# How point defects in crystals that contain oxygen compare in change in volume per atom, gap between filled and empty levels and distance to the site's neighbours

For 7 point defects in crystals that contain oxygen, we calculated the change in volume per atom, gap between filled and empty levels and distance to the site's neighbours with PBEsol, using the unnamed plane-wave code, and gathered the results in the table.

| crystal | crystal structure | defect | change in volume (%) | gap between filled and empty levels (eV) | mean distance to neighbours (Å) |
|---|---|---|---|---|---|
| Cu2PdO4 | I4_1/a | N-doped, cell of 28 atoms | -0.6 | 0.00 | 1.90 |
| SrTiO3 | I4/mcm | Mn-doped, cell of 40 atoms | -1.1 | 1.48 | 1.90 |
| Ta2O5 | Pmmn | 2.5% Si | 1.3 | 0.28 | 2.05 |
| ScVO4 | I4_1/a | In-doped, cell of 24 atoms | 5.5 | 0.16 | 2.07 |
| Ag4SO | P-43m | F-doped, cell of 24 atoms | 2.8 | 0.00 | 2.22 |
| Li2MnO3 | C2/m | P-doped, cell of 36 atoms | 4.8 | 0.30 | 2.27 |
| Al4SnO8 | C2/m | 25% Pb | 13.6 | 0.00 | 2.35 |

The distance to the site's neighbours generally follows the change in volume per atom. Crystals with a larger change in volume per atom mostly show a larger distance to the site's neighbours, even if not all of them do. In-doped ScVO4 and F-doped Ag4SO go against this trend. In-doped ScVO4 has the larger change in volume per atom (5.5 % against 2.8 %), yet its distance to the site's neighbours is smaller, at 2.07 Å against 2.22 Å.